Below you find the density, minimum direct gap and volume per atom of 12 crystals that contain tellurium. None of these values were measured. They were calculated with r2SCAN+D3(BJ) in VASP 6.6.1. The mean atomic mass was not computed by the program. It is simply worked out from the formula.

```
crystal              density (g/cm³)  minimum direct gap (eV)  volume per atom (Å³)  mean atomic mass (u)
Bi2Te2Se (R-3m)                7.584                     0.52                32.937                 150.4
Bi2Te2S (R-3m)                 7.368                     0.58                31.789                 141.0
Y2Bi2Te3Se3 (Cm)               6.436                     1.27                31.362                 121.5
In2TeSe (P-3m1)                5.528                     0.63                32.756                 109.1
BiSb3Te3S3 (Cm)                5.982                     0.26                29.234                 105.3
MoTeSe (R3m)                   7.357                     1.38                22.761                 100.8
ZnTe (zinc blende)             5.710                     1.89                28.058                  96.5
LiSbTe2 (R-3m)                 5.742                     0.99                27.754                  96.0
GaIn3Te2S2 (P3m1)              5.126                     0.88                29.704                  91.7
Sc6Te7Se2 (C2/m)               5.062                     1.54                28.884                  88.1
K2Te (antifluorite)            2.562                     2.71                44.468                  68.6
Al8Te2Se3S3 (Cm)               3.299                     1.57                25.296                  50.3
```

Let us start with the density. Bi2Te2Se has the highest density in the table, at 7.584 g/cm³. K2Te has the lowest, at 2.562 g/cm³. The mean atomic mass and the density tend to move together. Where the mean atomic mass is higher, the density is usually higher too. A few crystals may not follow this. Be careful with this trend. For In2TeSe, the mean atomic mass is 109.1 u and the density is 5.528 g/cm³. For MoTeSe, the mean atomic mass is 100.8 u and the density is 7.357 g/cm³. Here the higher mean atomic mass comes with a density that is lower. At first this result may look odd. The atoms of In2TeSe are heavier, but In2TeSe is less dense than MoTeSe. The explanation is the volume per atom: 32.756 Å³ for In2TeSe and 22.761 Å³ for MoTeSe. Density is mean atomic mass over volume per atom. So the extra room in In2TeSe accounts for its lower density.